Results for crystals of three elements: density and mean nearest-neighbour distance

For 16 crystals of three elements, the density and mean nearest-neighbour distance were calculated in Quantum ESPRESSO at the PBEsol level and are listed in the table. Unlike the other columns, the mean atomic mass needs no calculation and follows from the formula.

| crystal | mean atomic mass (u) | density (g/cm³) | mean nearest-neighbour distance (Å) |
|---|---|---|---|
| SnPb2Se3 (I4/mmm) | 128.3 | 7.722 | 2.99 |
| Nb4NiSn (P4/mcc) | 91.5 | 8.797 | 2.58 |
| Si2GeN4 (spinel) | 26.4 | 4.987 | 1.87 |
| Zn2NiCu (P4/mmm) | 63.2 | 8.880 | 2.53 |
| ZrTaN2 (P-6) | 75.0 | 10.308 | 2.10 |
| ZnGeSe2 (R-3m) | 74.0 | 6.196 | 2.68 |
| NaAgO (P4/mmm) | 49.0 | 5.615 | 2.38 |
| Nb6SnSb (Pm-3) | 99.7 | 9.170 | 2.68 |
| Nb5VNi2 (P-4m2) | 79.1 | 8.582 | 2.54 |
| CsBrF6 (R-3) | 40.9 | 3.712 | 2.04 |
| NiPtSi2 (Pmn2_1) | 77.5 | 9.585 | 2.34 |
| MgNiTe4 (P2_1/c) | 98.9 | 6.618 | 2.64 |
| Pd4Si3Ge (Pm) | 72.8 | 8.128 | 2.44 |
| Ca2MgSe3 (Immm) | 56.9 | 3.997 | 2.82 |
| NaInH4 (R-3m) | 23.6 | 3.503 | 2.04 |
| NiRuSn8 (I-4c2) | 110.9 | 8.269 | 2.70 |

There is a general tendency for the mean nearest-neighbour distance to be larger in crystals where the mean atomic mass is higher. Nb5VNi2 and Ca2MgSe3 break the pattern. Nb5VNi2 has the higher mean atomic mass, 79.1 u to 56.9 u, but its mean nearest-neighbour distance is smaller, 2.54 Å to 2.82 Å. ZrTaN2 and ZnGeSe2 are almost equal in mean atomic mass, 75.0 u and 74.0 u, while the mean nearest-neighbour distance is 2.10 Å for ZrTaN2 and 2.68 Å for ZnGeSe2.